## Density, minimum direct gap and volume per atom calculated for crystals that contain tellurium

This memo collects calculated density, minimum direct gap and volume per atom for 12 crystals that contain tellurium. The calculations were run with LDA in SIESTA. Compared with measurement, LDA generally underestimates volumes by a small amount and so overestimates densities.

```
crystal,density (g/cm³),minimum direct gap (eV),volume per atom (Å³)
GeBi2Te4 (R-3m),7.61,0.42,31.2
Hg2PbTe2Se (Imm2),7.28,0.57,35.8
Ge4Te3Se (C2/m),6.35,0.24,24.6
ZnInAsTe (R3m),5.70,0.26,27.9
As4Te3S3 (R3m),5.59,0.19,23.1
Ga4TeSe3 (P6_3mc),5.31,0.38,25.2
TeSe2 (C2/m),5.07,0.52,31.2
Mg2PbTe2Se (Imm2),4.73,1.65,34.5
MgCdTeS (R3m),4.42,0.60,27.9
MgTe (P6_3mc),3.84,2.45,32.8
LiTeH (Pmc2_1),3.55,1.68,21.1
Mg4Te2SeS (P3m1),3.39,1.68,28.4
```

The density and the minimum direct gap mostly move in opposite directions. A crystal with a higher density usually has a smaller minimum direct gap. Compare GeBi2Te4 and As4Te3S3: the density is higher for GeBi2Te4 (7.61 g/cm³ as opposed to 5.59 g/cm³), yet the minimum direct gap of GeBi2Te4 is larger, at 0.42 eV against 0.19 eV. The 4 crystals that contain magnesium have a mean density of 4.09 g/cm³. For the others, the mean is 5.81 g/cm³.